Formation energy and maximum atomic spin moment calculated for crystals that contain chromium

Using VASP, we computed the formation energy and maximum atomic spin moment of 18 crystals that contain chromium at the PBE level. The results are listed in the table.

```
crystal       structure  formation energy (eV/atom)  max. spin moment of an atom (μB)
La2VCrO6         P4/mmm                      -2.804                               2.6
ZrHfTi2Cr2N6         C2                      -1.285                               2.4
Cr2CoAuO4          C2/m                      -1.258                               2.8
TiCrMo2N4          P2/m                      -0.627                               2.5
VCrIr2B2          P-62m                      -0.431                               0.1
Cr12AsP6            P-6                      -0.365                               2.2
Hf5CrSb9           P4/n                      -0.334                               3.2
Cr3Fe2Si3          Ibam                      -0.310                               1.4
LaCr4Si2           Pnnm                      -0.238                               0.0
Mn4CrGa5Co10       R-3m                      -0.203                               2.8
LaCrIr             P2_1                      -0.162                               2.3
Cr3BeAl9       P6_3/mmc                      -0.147                               0.0
Cr3PdSi6           C2/m                      -0.075                               1.6
Cr21Ga2C6         Fm-3m                      -0.041                               0.8
Cr3Cu4Pd5          Pmmn                      -0.010                               3.3
CrRe7Ge14            Cm                       0.029                               1.1
BaCr4Bi12          Immm                       0.089                               3.1
CrRuCN              R3m                       0.273                               2.0
```

Averaged over the 3 crystals that contain silicon, the maximum atomic spin moment is 1.0 μB, against 2.1 μB for the others. We find no evident connection between the maximum atomic spin moment and the formation energy for this set of crystals.